Each row is one of 13 crystals of space group R3m, and the columns give the Young's modulus and elastic constant C11. The numbers are calculated, using PBEsol+D3 as implemented in SIESTA.

```
crystal    Young's modulus (GPa)  C11 (GPa)
MgCdS2                      45.3      91.61
ZnCdTe2                     46.1      77.08
MgCdSe2                     37.5      77.52
Ga2TeSe                     47.8      84.00
BiSbSe3                     77.1     102.21
MgCdTe2                     32.1      61.48
InBiTeSe2                   53.4      88.92
In2TeSe                     40.4      61.01
Al2TeSe                     46.0      81.18
CdZnS2                      63.8     110.53
ZnSnSe2                     42.1      71.21
ZnCd3SeS3                   50.7     105.28
ZnCdSe2                     45.8      89.06
```

Of all the crystals here, CdZnS2 has the highest elastic constant C11, at 110.53 GPa, and In2TeSe has the lowest, at 61.01 GPa. Roughly speaking, the crystals that have the higher elastic constant C11 are also the ones with the higher Young's modulus, though there are exceptions. One pair that breaks the pattern is MgCdS2 and ZnCdTe2. The elastic constant C11 of MgCdS2 is 91.61 GPa and that of ZnCdTe2 is 77.08 GPa, yet the Young's modulus of MgCdS2, 45.3 GPa, is lower than the 46.1 GPa of ZnCdTe2. The elastic constant C11 in Al2TeSe 81.18 GPa, Ga2TeSe 84.00 GPa, In2TeSe 61.01 GPa, where one element steps down its group, neither increases nor decreases throughout.